**Films with (11-20) faces: work function and density of states near the Fermi level**

The following table contains work function and density of states near the Fermi level for 18 films with (11-20) faces. The values were calculated with the unnamed plane-wave code at the r2SCAN+SOC level. The geometries used here had been relaxed with PBEsol.

```
crystal            crystal structure                    film  work function (eV)  DOS within 0.2 eV of the Fermi level (states/eV per atom)
WSiC2(11-20)                  P6_3mc                   7.7 Å               4.659                                                        0.4
Ta2C(11-20)                     R-3m                   7.7 Å               3.841                                                        0.7
NbAlMo(11-20)                   P3m1                   9.0 Å               4.416                                                        0.8
Ta2AsP(11-20)                  P-6m2                  10.0 Å               4.224                                                        0.5
TaNbN2(11-20)                  P-6m2                   7.4 Å               4.025                                                        0.4
InCuO2(11-20)                   P3m1                   6.9 Å               4.682                                                        0.5
La2Al2I(11-20)              P6_3/mmc                   8.7 Å               3.284                                                        0.7
RuW(11-20)                      R-3m                   4.1 Å               4.058                                                        0.9
SrZnGaPt(11-20)                  R3m                   6.5 Å               2.862                                                        0.4
ThHg2(11-20)                       –  7 Å, Hg at the surface               4.158                                                        0.9
TaC(11-20)                   WC type                  10.6 Å               4.133                                                        0.5
Li4MgHg2Ge(11-20)                R3m                   4.6 Å               3.458                                                        0.3
Si7Pb(11-20)                     R3m                   9.9 Å               4.589                                                        0.2
BaSi2(11-20)                  P6/mmm                  12.3 Å               3.011                                                        0.3
ScTaC2(11-20)                   R-3m                   9.5 Å               3.594                                                        0.2
Th3Cd4Hg2(11-20)                   –  7 Å, Cd at the surface               3.982                                                        0.9
ZrWC2(11-20)                   P-6m2                   4.6 Å               3.857                                                        0.7
Th3Zn4Hg2(11-20)                   –  7 Å, Zn at the surface               3.705                                                        1.0
```

Among the crystals listed, InCuO2(11-20) has the largest work function, at 4.682 eV, and SrZnGaPt(11-20) the smallest, at 2.862 eV. No clear relation between the work function and the density of states near the Fermi level is apparent in this table. Although TaNbN2(11-20) and Th3Cd4Hg2(11-20) have almost equal work functions, 4.025 eV and 3.982 eV, their densities of states near the Fermi level are clearly different, at 0.4 states/eV per atom and 0.9 states/eV per atom.